Calculated distance to the site's neighbours and change in volume per atom of point defects in crystals that contain carbon

The following table gives distance to the site's neighbours and change in volume per atom for 11 point defects in crystals that contain carbon. The values were obtained from PET-OMAD-S calculations performed with UPET 0.3.1.

| crystal | crystal structure | defect | mean distance to neighbours (Å) | change in volume (%) |
|---|---|---|---|---|
| YB2C2 | P4/mbm | Ti-doped, cell of 40 atoms | 2.62 | -2.07 |
| CdNi3C | Pm-3m | Ga-doped, cell of 40 atoms | 2.59 | -0.74 |
| GeSn2C | R3m | In-doped, cell of 28 atoms | 2.35 | -0.41 |
| TaNb3C3 | R3m | Ti-doped, +1.5% biaxial strain in the (0001) plane, cell of 28 atoms | 2.12 | -0.17 |
| Hf3TiC2N2 | R3m | 8.33% Zr | 2.28 | 0.23 |
| Ti4Nb2C3N3 | Pm | 25% W | 2.16 | 0.86 |
| HfC | I4/mmm | 6.25% P, +1% biaxial strain in the (001) plane | 2.44 | 1.20 |
| TaSiC2 | P3m1 | 5.56% P | 2.32 | 2.22 |
| Si6GeSn2C7 | P3m1 | 4.76% P | 2.22 | 2.46 |
| Si2GeC | P3m1 | S-doped, cell of 36 atoms | 2.46 | 3.98 |
| Ge7SnC4 | Cm | 25% Ga | 2.37 | 10.27 |

For these crystals, change in volume per atom and distance to the site's neighbours vary largely independently of one another.